# Table of minimum optical phonon frequency, birefringence and static permittivity for crystals of two elements

Calculations with r2SCAN+D3(BJ) in the unnamed plane-wave code supplied the minimum optical phonon frequency, birefringence and static permittivity of the 18 crystals of two elements shown in the table.

```
crystal              min. optical phonon at Γ (cm⁻¹)  birefringence, extraordinary less ordinary index  static relative permittivity
CdCl2 (CdI2 type)                              137.1                                            -0.153                          6.42
ZrO2 (P4_2/mnm)                                110.7                                             0.128                         33.24
SiO2 (rutile)                                  230.1                                             0.046                         10.31
GeC (P3m1)                                      59.3                                             0.036                         10.48
SnS2 (Fd-3m)                                    63.1                                             0.000                         12.41
GeO2 (P3_121)                                  124.0                                             0.029                          5.98
TiO2 (I4_1/amd)                                142.8                                            -0.092                         44.71
MgS (P6_3mc)                                    46.7                                             0.007                          6.17
MgF2 (rutile)                                   79.0                                             0.014                          5.06
SrO (P6_3/mmc)                                 125.4                                             0.005                          9.15
ZrO2 (I4_1/amd)                                132.5                                            -0.038                         14.94
GeO2 (rutile)                                  164.3                                             0.081                         12.60
Li2O (antifluorite)                            485.2                                             0.000                          6.61
CdCl2 (R-3m)                                   134.6                                            -0.150                          6.38
GeN2 (Pa-3)                                    228.9                                             0.000                         14.44
TiO2 (P6_222)                                  -49.1                                             0.033                          7.68
GeSe2 (I-42d)                                   60.5                                             0.081                          9.71
AlN (wurtzite)                                 249.6                                             0.046                          8.09
```

Knowing the static permittivity of one of these crystals gives little indication of its minimum optical phonon frequency. Among the crystals listed, TiO2 (I4_1/amd) has the highest static permittivity, at 44.71, and MgF2 the lowest static permittivity, at 5.06.

A negative entry in the phonon table stands for an imaginary frequency. Such a frequency means that the structure, in this form, is not stable.